# Crystals of space group R-3m: calculated density, mean nearest-neighbour distance and formation energy

The values in this table were calculated, not taken from elsewhere: density, mean nearest-neighbour distance and formation energy for 7 crystals of space group R-3m, from SevenNet-l3i5 runs in SevenNet 0.13.0.

| crystal | density (g/cm³) | mean nearest-neighbour distance (Å) | formation energy (eV/atom) |
|---|---|---|---|
| Mn2GaAg4Si | 8.0 | 2.74 | 0.1213 |
| NiIr | 16.2 | 2.59 | 0.0159 |
| CuAuO2 | 8.4 | 1.92 | -0.0547 |
| Si3Ge3N8 | 5.3 | 1.90 | -0.4981 |
| ZrHf3Ni7Ge6 | 10.1 | 2.51 | -0.6618 |
| EuAgO2 | 6.7 | 2.14 | -1.7815 |
| CsLuS2 | 5.5 | 2.92 | -1.8212 |

In this table the mean nearest-neighbour distance and the density showed no clear relation.